Record of density, formation energy and mean nearest-neighbour distance for crystals of space group P6/mmm

Below: density, formation energy and mean nearest-neighbour distance for 12 crystals of space group P6/mmm, as calculated with PET-OMat-S in UPET. The mean atomic mass in the table was not calculated in these runs. It follows from the formula.

```json
[
  {"crystal": "BaAg5", "density (g/cm³)": 7.965, "formation energy (eV/atom)": -0.1767, "mean nearest-neighbour distance (Å)": 2.9750, "mean atomic mass (u)": 112.8},
  {"crystal": "Zn2Bi", "density (g/cm³)": 8.354, "formation energy (eV/atom)": 0.1876, "mean nearest-neighbour distance (Å)": 2.7857, "mean atomic mass (u)": 113.2},
  {"crystal": "LuMn6Sn6", "density (g/cm³)": 8.752, "formation energy (eV/atom)": -0.1480, "mean nearest-neighbour distance (Å)": 2.7643, "mean atomic mass (u)": 93.6},
  {"crystal": "MgMn6Sn6", "density (g/cm³)": 7.715, "formation energy (eV/atom)": -0.0260, "mean nearest-neighbour distance (Å)": 2.7529, "mean atomic mass (u)": 82.0},
  {"crystal": "ScMn6Sn6", "density (g/cm³)": 7.927, "formation energy (eV/atom)": -0.1442, "mean nearest-neighbour distance (Å)": 2.7465, "mean atomic mass (u)": 83.6},
  {"crystal": "CuSn", "density (g/cm³)": 7.682, "formation energy (eV/atom)": 0.0355, "mean nearest-neighbour distance (Å)": 2.7343, "mean atomic mass (u)": 91.1},
  {"crystal": "LaIr3Si2", "density (g/cm³)": 12.523, "formation energy (eV/atom)": -0.9372, "mean nearest-neighbour distance (Å)": 2.5976, "mean atomic mass (u)": 128.6},
  {"crystal": "YAl3Ni2", "density (g/cm³)": 4.998, "formation energy (eV/atom)": -0.6631, "mean nearest-neighbour distance (Å)": 2.5780, "mean atomic mass (u)": 47.9},
  {"crystal": "PrNi2Si3", "density (g/cm³)": 6.370, "formation energy (eV/atom)": -0.5830, "mean nearest-neighbour distance (Å)": 2.5264, "mean atomic mass (u)": 57.1},
  {"crystal": "CrAl2", "density (g/cm³)": 4.244, "formation energy (eV/atom)": 0.0357, "mean nearest-neighbour distance (Å)": 2.5179, "mean atomic mass (u)": 35.3},
  {"crystal": "RuSi2", "density (g/cm³)": 6.427, "formation energy (eV/atom)": 0.2642, "mean nearest-neighbour distance (Å)": 2.4979, "mean atomic mass (u)": 52.4},
  {"crystal": "MgCo6Ge6", "density (g/cm³)": 7.864, "formation energy (eV/atom)": -0.2220, "mean nearest-neighbour distance (Å)": 2.4478, "mean atomic mass (u)": 62.6}
]
```

The table showed a tendency for the mean nearest-neighbour distance to be larger in crystals whose mean atomic mass was higher. LaIr3Si2 and LuMn6Sn6 were one exception. Although LaIr3Si2 had the higher mean atomic mass (128.6 u, against 93.6 u for LuMn6Sn6), its mean nearest-neighbour distance of 2.5976 Å was smaller than the 2.7643 Å of LuMn6Sn6. For MgCo6Ge6 and YAl3Ni2 the tendency did not hold either. The mean atomic mass was 62.6 u for MgCo6Ge6 and 47.9 u for YAl3Ni2, so the mean atomic mass of MgCo6Ge6 was higher. The mean nearest-neighbour distance was 2.4478 Å for MgCo6Ge6 and 2.5780 Å for YAl3Ni2, so the mean nearest-neighbour distance of MgCo6Ge6 was smaller. The largest mean nearest-neighbour distance in the table was found for BaAg5, at 2.9750 Å. The smallest mean nearest-neighbour distance was that of MgCo6Ge6, at 2.4478 Å.